Using MACE with MACE-MPA-0+D3(BJ), the surface energy and mean nearest-neighbour distance were calculated for 14 films with (110) faces. The table shows the results.

| crystal | crystal structure | film | surface energy (J/m²) | mean nearest-neighbour distance (Å) |
|---|---|---|---|---|
| HfC(110) | zinc blende | 7.1 Å | 2.267 | 2.0963 |
| CsLi2Cl3(110) | Cmcm | 14.6 Å | 0.232 | 2.5071 |
| ZnO(110) | rock salt | 10.7 Å | 1.835 | 2.1019 |
| CaLi4N2(110) | I4_1/amd | 4.0 Å | 1.887 | 1.9163 |
| GeSnO4(110) | I4_1md | 4.6 Å | 1.180 | 1.8839 |
| NbP(110) | I4_1md | 5.9 Å | 2.675 | 2.4483 |
| SiO2(110) | C222_1 | 4.4 Å | 0.694 | 1.6343 |
| AlSb(110) | zinc blende | 10.8 Å | 0.746 | 2.6374 |
| AlN(110) | zinc blende | 6.2 Å | 2.617 | 1.8375 |
| InP(110) | zinc blende | 10.5 Å | 0.780 | 2.5288 |
| NbAlFe2(110) | Heusler | 10.5 Å | 2.677 | 2.5054 |
| TiO2(110) | rutile | 6.4 Å | 0.620 | 1.8587 |
| NbN(110) | I4_1md | 7.1 Å | 3.324 | 2.1555 |
| GaAs(110) | zinc blende | 6.0 Å | 0.832 | 2.4397 |

Sorting by mean nearest-neighbour distance does not bring the surface energy into any recognisable order for this set. Looking at the mean nearest-neighbour distance column, the largest value belongs to AlSb(110) (2.6374 Å) and the smallest to SiO2(110) (1.6343 Å). With almost equal mean nearest-neighbour distance, 2.5288 Å for InP(110) and 2.5054 Å for NbAlFe2(110), the two crystals still differ clearly in surface energy, 0.780 J/m² against 2.677 J/m².